The numbers in this table are calculated, not measured: formation energy and mean nearest-neighbour distance for 18 crystals of space group Pm that contain phosphorus, from PBEsol runs in VASP 6.6.1.

| crystal | formation energy (eV/atom) | mean nearest-neighbour distance (Å) |
|---|---|---|
| CuAg3P4Se4 | −0.050 | 2.29 |
| B6Sb2AsP3 | 0.010 | 2.01 |
| Ga3InAs3P | −0.275 | 2.43 |
| Al2GaIn5Sb5P3 | −0.108 | 2.57 |
| Al4In2As5P | −0.355 | 2.46 |
| Al3InAs2P2 | −0.415 | 2.41 |
| AlGa2InAs2P2 | −0.323 | 2.42 |
| B12Bi2SbAs3P6 | 0.046 | 2.03 |
| Ga2Sb2As3P | −0.065 | 2.46 |
| AlGa2InSb3P | −0.111 | 2.54 |
| Al3In3Sb5P | −0.107 | 2.63 |
| GaIn5Sb3AsP2 | −0.096 | 2.61 |
| Cu4BiAs2PS4 | −0.167 | 2.26 |
| AlGaInP3 | −0.375 | 2.39 |
| Ga3InSb3P | −0.104 | 2.54 |
| AlGa3SbAs2P | −0.286 | 2.44 |
| In6As4PN | −0.095 | 2.46 |
| In6Sb3As2P | −0.107 | 2.66 |

There is no obvious pattern linking mean nearest-neighbour distance to formation energy among these crystals. Of all crystals in the table, B12Bi2SbAs3P6 has the highest formation energy (0.046 eV/atom) and Al3InAs2P2 the lowest formation energy (−0.415 eV/atom).